Calculated defect formation energy, maximum shift of a host atom and density of states near the Fermi level of silicon interstitials

For 11 silicon interstitials, the defect formation energy, maximum shift of a host atom and density of states near the Fermi level were calculated with PBE using the unnamed code and are given below.

<table>
<tr><th>crystal</th><th>crystal structure</th><th>defect</th><th>defect formation energy (eV)</th><th>max. shift of a host atom (Å)</th><th>DOS within 0.4 eV of the Fermi level (states/eV per atom)</th></tr>
<tr><td>Si4GeC3</td><td>P-43m</td><td>Si interstitial, cell of 65 atoms</td><td>2.4</td><td>1.9</td><td>0.083</td></tr>
<tr><td>SiGe2Sn</td><td>Pm</td><td>Si interstitial, cell of 25 atoms</td><td>2.5</td><td>2.2</td><td>0.166</td></tr>
<tr><td>Si13C3</td><td>Pm</td><td>Si interstitial, cell of 33 atoms</td><td>2.9</td><td>0.4</td><td>0.208</td></tr>
<tr><td>Si2Ge3Sn3</td><td>P3m1</td><td>Si interstitial, cell of 33 atoms</td><td>2.3</td><td>2.5</td><td>0.208</td></tr>
<tr><td>CoPt3Si4</td><td>Pm</td><td>Si interstitial, cell of 33 atoms</td><td>3.1</td><td>2.1</td><td>0.286</td></tr>
<tr><td>Ni5Pt3Si8</td><td>Pm</td><td>Si interstitial, cell of 33 atoms</td><td>2.3</td><td>1.7</td><td>0.302</td></tr>
<tr><td>Ni7IrSi6Ge2</td><td>Pm</td><td>Si interstitial, cell of 33 atoms</td><td>2.6</td><td>1.8</td><td>0.308</td></tr>
<tr><td>Ti2CoNiSi8</td><td>Cmmm</td><td>Si interstitial, cell of 25 atoms</td><td>0.0</td><td>0.1</td><td>0.329</td></tr>
<tr><td>ZrSi</td><td>Pnma</td><td>Si interstitial, cell of 33 atoms</td><td>5.9</td><td>0.3</td><td>0.364</td></tr>
<tr><td>Zr2HfTiSi4</td><td>Pm</td><td>Si interstitial, cell of 33 atoms</td><td>3.8</td><td>0.4</td><td>0.374</td></tr>
<tr><td>ScNbSi2</td><td>Pmc2_1</td><td>Si interstitial, cell of 33 atoms</td><td>3.7</td><td>0.4</td><td>0.385</td></tr>
</table>

The Si interstitial in ScNbSi2 shows the highest density of states near the Fermi level in the table, 0.385 states/eV per atom, while the Si interstitial in Si4GeC3 shows the lowest, 0.083 states/eV per atom. Crystals with a larger maximum shift of a host atom mostly have a lower density of states near the Fermi level. The Si interstitial in Ni7IrSi6Ge2 and the Si interstitial in Si13C3 run against this tendency. The maximum shift of a host atom is 1.8 Å for the Si interstitial in Ni7IrSi6Ge2 and 0.4 Å for the Si interstitial in Si13C3, but the density of states near the Fermi level of the Si interstitial in Ni7IrSi6Ge2, 0.308 states/eV per atom, is higher than that of the Si interstitial in Si13C3, 0.208 states/eV per atom. The 4 crystals that contain germanium have a mean density of states near the Fermi level of 0.191 states/eV per atom. For the others, the mean is 0.321 states/eV per atom. All defects are treated as neutral. Their energies are given for atoms exchanged with the pure elements.